**Crystals of space group Cmmm and their densities of states near the Fermi level**

Below are 16 crystals of space group Cmmm. The columns give their densities of states near the Fermi level. These values come from PBE calculations in FLEUR MaX-R8.1. A separate relaxation with PBEsol gave the crystal structures. The mean atomic mass is a property of the formula. The calculations do not produce it.

| crystal | DOS within 0.2 eV of the Fermi level (states/eV per atom) | mean atomic mass (u) |
|---|---|---|
| VCoO4 | 0.491 | 28.98 |
| NbMoSi4 | 0.284 | 50.20 |
| Zr4CN3 | 0.282 | 52.37 |
| AlSbSe2O2 | 0.355 | 56.45 |
| Al3CoRu2 | 0.736 | 57.00 |
| CoCu3 | 0.683 | 62.39 |
| Ni5Ge3 | 0.523 | 63.92 |
| TiTaSi2 | 0.541 | 71.25 |
| Hf3TiC4 | 0.143 | 78.92 |
| CoRu | 1.533 | 80.00 |
| RuWMoB2 | 0.723 | 80.50 |
| Hf3TiSi4 | 0.269 | 86.96 |
| TaAlCo | 0.783 | 88.95 |
| Ni3Pt | 1.534 | 92.79 |
| AgMo3 | 0.660 | 98.93 |
| Hf3TiGe4 | 0.273 | 109.23 |

The density of states near the Fermi level does not follow the mean atomic mass in any clear way here.